For 6 crystals with the antifluorite structure that contain copper, the table gives the volume per atom and density as we calculate them with PBE, using the unnamed code. We take the mean atomic mass from the formula, not from the calculations.

```
crystal	mean atomic mass (u)	volume per atom (Å³)	density (g/cm³)
Cu2Au	108.02	17.3	10.39
Cu2Re	104.43	15.8	10.96
Ni2Cu	60.31	13.3	7.52
Cu2Cl	54.18	17.4	5.18
Cu2O	47.70	11.5	6.88
Al2Cu	39.17	16.1	4.03
```

- Crystals with a higher density mostly have a higher mean atomic mass as well.
- The tendency does not hold for Cu2Re and Cu2Au. Although Cu2Re has the higher density of the two, 10.96 g/cm³ against 10.39 g/cm³, its mean atomic mass of 104.43 u is lower than the 108.02 u of Cu2Au.
- The volume per atom of Cu2Au is 17.3 Å³, while that of Cu2Re is 15.8 Å³. This difference outweighs the heavier atoms of Cu2Au and makes it the less dense crystal.
- Cu2Re has the highest density in the table, 10.96 g/cm³, and Al2Cu has the lowest density, 4.03 g/cm³.